**Computed mean nearest-neighbour distance and formation energy across crystals that contain boron**

For 9 crystals that contain boron, the mean nearest-neighbour distance and formation energy were calculated with PET-OMat-S using UPET 0.3.1, and the table gives the results. No calculation enters the mean atomic mass, which the formula alone fixes.

```
crystal     structure  mean nearest-neighbour distance (Å)  mean atomic mass (u)  formation energy (eV/atom)
Mo5SiB2        I4/mcm                                2.306                  66.2                       -0.41
Hf2Nb4B2C3         C2                                2.213                  71.5                       -0.67
Fe3CoNi4B4       Amm2                                2.120                  42.0                       -0.26
LuMg2B6          Cmmm                                2.036                  32.0                       -0.31
Fe2CoNiB4        Pmm2                                1.964                  34.1                       -0.33
ScGa3B3           R3m                                1.951                  40.9                        0.26
VCr3B3C          Amm2                                1.950                  31.4                       -0.44
SiBC            P-6m2                                1.946                  17.0                        0.47
RuB2             Pmmn                                1.933                  40.9                       -0.27
```

Crystals with a larger mean nearest-neighbour distance mostly have a higher mean atomic mass as well. The tendency fails for LuMg2B6 and RuB2. Although LuMg2B6 has the larger mean nearest-neighbour distance, 2.036 Å against 1.933 Å, its mean atomic mass of 32.0 u is lower than the 40.9 u of RuB2.